# Crystals of 5 elements, calculated band gap and net spin moment per atom

This page collects calculated band gap and net spin moment per atom for 7 crystals of 5 elements. The calculations used LDA in CP2K 2026.2. Structure relaxation was done separately, with PBEsol. Mean atomic masses were not calculated. They were taken from the formulas. Calculations of this kind do not show whether all of these crystals can be made. Some of them exist only on paper.

| crystal | structure | mean atomic mass (u) | band gap (eV) | net moment per atom (μB) |
|---|---|---|---|---|
| MgCuGeSnO6 | R3 | 38 | 0.0 | 0.100 |
| MnFeBiSbO6 | R3 | 54 | 0.0 | 0.707 |
| LaScFeBiO6 | R3 | 54 | 0.9 | 0.500 |
| CrP4H12ICl2 | C2/m | 19 | 1.2 | 0.150 |
| CrAs4H12ICl2 | C2/m | 28 | 1.4 | 0.150 |
| Na3MnPCO7 | P2_1/m | 21 | 1.9 | 0.385 |
| CrH12IN4Cl2 | C2/m | 16 | 2.1 | 0.150 |

Among the entries, 3 contain chlorine. Their band gap averages 1.6 eV, while the other crystals average 0.7 eV. The mean atomic mass and the band gap tend to move in opposite directions. The tendency does not hold for LaScFeBiO6 compared with MgCuGeSnO6. LaScFeBiO6 has the higher mean atomic mass, 54 u against 38 u. Its band gap of 0.9 eV is still larger than the 0.0 eV of MgCuGeSnO6.